Listed below are 10 crystals that contain beryllium together with their band gap, density and mean nearest-neighbour distance. The values come from PBE calculations performed in VASP.

```
crystal	structure	band gap (eV)	density (g/cm³)	mean nearest-neighbour distance (Å)
BeF2	fluorite	6.14	3.28	1.9775
ZnBe5O6	P31m	4.90	3.68	1.6802
Be5TeS4	I-4m2	1.51	3.12	2.1609
MgBeSe4	P2_1/c	1.31	4.81	2.4638
TaBe12	I4/mmm	0.00	4.28	2.1615
BeCu4O6	R-3m	0.00	4.62	1.8927
BeHg2SeS2	P3m1	0.00	6.50	2.3603
BeAu4S6	R-3m	0.00	6.36	2.3949
YNbBe2Si2	P-3m1	0.00	4.72	2.3798
BeAu4Se6	R-3m	0.00	7.13	2.5264
```

Among the crystals listed, BeAu4Se6 has the largest mean nearest-neighbour distance, at 2.5264 Å, while ZnBe5O6 has the smallest, at 1.6802 Å. In general, the density rises with the mean nearest-neighbour distance, though not in every case.

The trend does not hold for Be5TeS4 and ZnBe5O6. Although the mean nearest-neighbour distance of Be5TeS4 is larger (2.1609 Å compared with 1.6802 Å), its density of 3.12 g/cm³ is lower than the 3.68 g/cm³ of ZnBe5O6. With mean nearest-neighbour distances of 2.3949 Å and 2.3798 Å, BeAu4S6 and YNbBe2Si2 are nearly alike in this respect, but their densities, 6.36 g/cm³ and 4.72 g/cm³, are clearly apart.